## Table of work function, mean nearest-neighbour distance and surface energy for films with (0001) faces

This table gives calculated work function, mean nearest-neighbour distance and surface energy for 13 films with (0001) faces. The method is PBEsol, and the program is GPAW.

```
crystal,crystal structure,film,work function (eV),mean nearest-neighbour distance (Å),surface energy (J/m²)
Zr(0001),P6/mmm,14.5 Å,3.5,2.9463,2.2
Ag(0001),P6_3/mmc,7.0 Å,4.7,2.8511,1.0
Te(0001),P3_221,15.9 Å,4.5,2.8382,0.5
Al(0001),P6_3/mmc,7.0 Å,4.0,2.8367,0.9
CrSn2(0001),P6_222,12.4 Å,4.2,2.8139,0.6
Ti(0001),hcp,20.9 Å,4.5,2.7843,2.2
Ti3Al(0001),P6_3/mmc,6.9 Å,4.3,2.7750,2.2
Rh(0001),hcp,15.2 Å,5.4,2.6548,2.3
Li3Ga2(0001),R-3m,13.8 Å,4.3,2.6202,1.9
NbGe2(0001),P6_222,4.5 Å,4.4,2.6143,1.9
TaSi2(0001),P6_422,6.6 Å,4.3,2.5910,2.6
NbSi2(0001),P6_222,11.0 Å,4.1,2.5740,2.5
VGe2(0001),P6_222,4.4 Å,4.4,2.5014,1.7
```

Knowing the surface energy of a crystal here says little about its work function.